Calculated values of transverse speed of sound, Poisson's ratio and volume per atom for 10 crystals of space group Immm follow. All runs used r2SCAN in the unnamed code.

```
crystal,transverse speed of sound (km/s),Poisson's ratio,volume per atom (Å³)
La5As4P,2.771,0.24,29.438
In2Se3,2.080,0.25,26.609
Sn3Se2S,2.292,0.27,26.372
Ge3Se2S,2.996,0.20,21.334
Mg2SnS3,3.285,0.26,20.255
Y2AlN3,4.248,0.27,12.738
Ni2Mo,3.227,0.32,12.015
Al2InFe3Co6,3.572,0.27,11.917
Sc4InN5,5.301,0.21,11.635
PdW2B2,3.029,0.31,11.309
```

As a rule, a larger volume per atom goes with a lower transverse speed of sound in this table. Compare Y2AlN3 and PdW2B2: the volume per atom is 12.738 Å³ against 11.309 Å³, the transverse speed of sound 4.248 km/s against 3.029 km/s, so Y2AlN3 combines a larger volume per atom with a transverse speed of sound that is higher. The largest volume per atom belongs to La5As4P, the smallest to PdW2B2. The 3 crystals that contain selenium have a mean volume per atom of 24.772 Å³, the others one of 15.615 Å³.